Calculated band gap and lattice parameter a of crystals of the CsCl type

Calculations with PBE+D3(BJ) in CP2K 2026.2 give the band gap and lattice parameter a of the 6 crystals of the CsCl type shown in the table. Mean atomic masses derive from the formulas, not from the calculations.

| crystal | band gap (eV) | a (Å) | mean atomic mass (u) |
|---|---|---|---|
| CsCl | 5.2 | 4.13 | 84 |
| CuCl | 0.0 | 3.15 | 49 |
| RbCl | 4.9 | 3.93 | 60 |
| MgAg | 0.0 | 3.29 | 66 |
| LiAu | 0.0 | 3.04 | 102 |
| KCl | 5.1 | 3.76 | 37 |

Lattice parameter a and band gap tend to rise together, a larger lattice parameter a mostly going with a larger band gap. RbCl departs from this: its lattice parameter a is larger than that of KCl (3.93 Å against 3.76 Å), yet its band gap is smaller (4.9 eV against 5.1 eV). In the series KCl 5.1 eV, RbCl 4.9 eV, CsCl 5.2 eV, where one element moves down a group of the periodic table, the band gap does not change in one direction throughout.